Films with (10-10) faces that contain tellurium and their minimum direct gap, ionisation energy and electron affinity

We look at the minimum direct gap, ionisation energy and electron affinity of 14 films with (10-10) faces that contain tellurium. The numbers are calculated, not measured. The method is HSE06@PBE, and the program is GPAW. These calculations use structures that were relaxed with PBE.

```
crystal            crystal structure                     film  minimum direct gap (eV)  ionisation energy (eV)  electron affinity (eV)
Zn3Te2O(10-10)                     –   11 Å, O at the surface                     1.28                     5.7                     4.4
Pb3Te2Se(10-10)                P-3m1                   11.8 Å                     1.01                     4.9                     4.0
Zn3Te2S(10-10)                     –   11 Å, S at the surface                     2.06                     6.0                     3.9
HgTe(10-10)                   P3_221                    9.6 Å                     1.25                     5.2                     3.9
CdTe(10-10)                 wurtzite                   12.1 Å                     1.82                     5.7                     3.9
Zn3Te2Se(10-10)                    –  11 Å, Se at the surface                     2.20                     6.0                     3.8
Zn4TeS3(10-10)                     –  13 Å, Te at the surface                     1.54                     4.9                     3.4
ZnTe(10-10)                 wurtzite                   15.1 Å                     2.29                     5.7                     3.4
Zn3TeS2(10-10)                     –  10 Å, Te at the surface                     1.61                     4.9                     3.3
Mg6Te2SeS3(10-10)               P31m                   19.2 Å                     3.14                     6.4                     3.3
Mg3Te2S(10-10)                     –   12 Å, S at the surface                     3.16                     6.2                     3.1
MgTe(10-10)                 wurtzite                    8.0 Å                     3.24                     6.3                     3.1
BeTe(10-10)                 wurtzite                   13.8 Å                     3.04                     5.6                     2.8
Mg3Te2Se(10-10)               P6_3mc                    3.9 Å                     3.40                     6.2                     2.8
```

Crystals with a larger electron affinity mostly have a smaller minimum direct gap. This is a tendency, not a strict rule. Zn3Te2S(10-10) and Zn4TeS3(10-10) do not fit the tendency. Zn3Te2S(10-10) has a larger electron affinity (3.9 eV, against 3.4 eV for Zn4TeS3(10-10)). Its minimum direct gap is larger all the same (2.06 eV, against 1.54 eV). Consider the 4 crystals that contain magnesium. Their minimum direct gap averages 3.24 eV. For all other crystals, the average is 1.81 eV.